Crystals of three elements and their volume per atom, density and band gap

Calculations with CP2K at the PBEsol level furnish the volume per atom, density and band gap of the 9 crystals of three elements collected in the following table. Unlike the other columns, the mean atomic mass is fixed by the formula alone and was not calculated.

| crystal | volume per atom (Å³) | density (g/cm³) | band gap (eV) | mean atomic mass (u) |
|---|---|---|---|---|
| SrAs2C (R-3m) | 33.451 | 3.096 | 0.583 | 62.37 |
| MnPdSb (half-Heusler) | 19.760 | 7.931 | 0.000 | 94.37 |
| MgNiSb (half-Heusler) | 18.769 | 6.039 | 0.000 | 68.25 |
| ZrPd2Si2 (I4/mmm) | 15.691 | 7.625 | 0.000 | 72.05 |
| Hf5SnC6 (P-62m) | 14.705 | 10.193 | 0.000 | 90.27 |
| SiGeO4 (C222_1) | 14.203 | 3.210 | 4.021 | 27.45 |
| ZrMoO5 (Pm) | 13.566 | 4.672 | 0.676 | 38.17 |
| ScInN2 (Pmmm) | 12.016 | 6.488 | 1.051 | 46.95 |
| HfSiO4 (I-4m2) | 11.192 | 6.691 | 4.121 | 45.10 |

Averaged over the 3 crystals that contain oxygen, the band gap is 2.939 eV, compared with 0.272 eV for the others. The mean atomic mass and the band gap broadly move in opposite directions: where the one is higher, the other is usually smaller. Compare ScInN2 with ZrMoO5: the mean atomic mass is higher for ScInN2 (46.95 u, against 38.17 u), whereas the band gap is larger (1.051 eV, against 0.676 eV).